## Table of band gap, Poisson's ratio, bulk modulus and longitudinal speed of sound for crystals that contain sulfur

We calculated the band gap, Poisson's ratio, bulk modulus and longitudinal speed of sound of 9 crystals that contain sulfur with PBE in VASP. The results are collected in the table below.

```
crystal             band gap (eV)  Poisson's ratio  bulk modulus (GPa)  longitudinal speed of sound (km/s)
Mg6Te3Se2S (P-62m)           1.11             0.31                53.7                                4.45
Hg4SeS3 (P3m1)               0.00             0.36                47.5                                3.04
Hg4TeSe2S (P3m1)             0.00             0.36                40.7                                2.80
SiSeS (I2_12_12_1)           2.51             0.20                21.9                                3.80
Cd2SeS (R-3m)                0.00             0.30                66.4                                4.12
BaSr3S4 (Pm-3m)              2.33             0.24                46.5                                4.81
Zn4S3O (P-43m)               1.06             0.31                79.8                                5.39
Hg2TeS (R-3m)                0.00             0.39                55.0                                2.81
In2SeS2 (C2)                 0.00             0.37                66.7                                4.25
```

Among these crystals, the Poisson's ratio ranges from 0.20 for SiSeS to 0.39 for Hg2TeS. Crystals with a higher Poisson's ratio mostly have a smaller band gap. This is a tendency, not a strict rule. Compare Mg6Te3Se2S and Cd2SeS. Mg6Te3Se2S has the higher Poisson's ratio, 0.31 against 0.30. Its band gap, however, is larger: 1.11 eV against 0.00 eV. The 3 crystals that contain mercury have a mean Poisson's ratio of 0.37. The mean for the other crystals is 0.29.